The net spin moment per atom and volume per atom of crystals that contain iron from calculation

For 19 crystals that contain iron, the net spin moment per atom and volume per atom were computed with the unnamed code using r2SCAN. The values are collected in the table below.

```
crystal,structure,net moment per atom (μB),volume per atom (Å³)
NaFeO2,C2/m,0.000,10.530
FeP,Pnma,0.000,11.334
FeF2,rutile,0.000,12.006
Mn2FeP6C6,P-31m,0.133,16.734
FeSb3,Im-3,0.249,24.096
Fe4SiGe3,R3,0.787,12.333
Ba2SrFe3O9,P-3m1,0.799,11.903
Fe2PdPt5,I4/mmm,1.179,14.650
MnFeNi3Pd3,Pmmm,1.298,12.892
MnFeNi2Pt4,I4/mmm,1.316,13.675
FeNi2Pt,P4/mmm,1.328,12.257
Mn2Fe2Ni7Pt5,P2,1.353,12.755
MnFeNi6,Cmmm,1.357,11.003
Fe6SiGeB,P-6,1.505,11.040
FeCo3Ge,Cmcm,1.521,11.460
Mn2FeCo2Ni7,Pm,1.544,11.160
FePd,R-3m,1.684,13.758
FeCo5,P-62m,1.894,10.835
MnFe3,Pmma,1.966,11.371
```

Across these crystals, volume per atom and net spin moment per atom appear to vary independently of one another. A mean net spin moment per atom of 1.653 μB holds for the 3 crystals that contain cobalt, and one of 0.935 μB for all other entries.